In this section I turn to 8 crystals of space group P4/mmm that contain oxygen. Their minimum direct gap and effective electron mass, as listed below, come from calculations with mBJ that I carried out in VASP 6.6.1. Before these calculations, I relaxed the structures with a different method, PBE. I have included the mean atomic mass for reference. It is taken from the formula, not computed. Some of these crystals exist only on paper, and calculations of this kind cannot settle whether all of them can be made.

\begin{tabular}{lrrr}
\hline
crystal & mean atomic mass (u) & minimum direct gap (eV) & electron mass (mₑ) \\
\hline
LiMg6InO8 & 25 & 4.29 & 0.5 \\
BaSrHf2O6 & 68 & 5.46 & 0.6 \\
Ba3Zr2HfO9 & 61 & 4.45 & 0.6 \\
LiMg6GaO8 & 22 & 4.62 & 0.5 \\
Ba3HfSn2O9 & 65 & 3.06 & 0.3 \\
Sc2ZrPbO6 & 48 & 1.82 & 0.5 \\
LiMg6AlO8 & 19 & 5.82 & 0.5 \\
SrSc2HfO6 & 45 & 2.88 & 0.9 \\
\hline
\end{tabular}

The minimum direct gap gives little indication of the mean atomic mass here. The two do not appear to be related in any clear way. I have separated the 3 crystals that contain magnesium from the rest. Their mean minimum direct gap is 4.91 eV, against 3.53 eV for the others.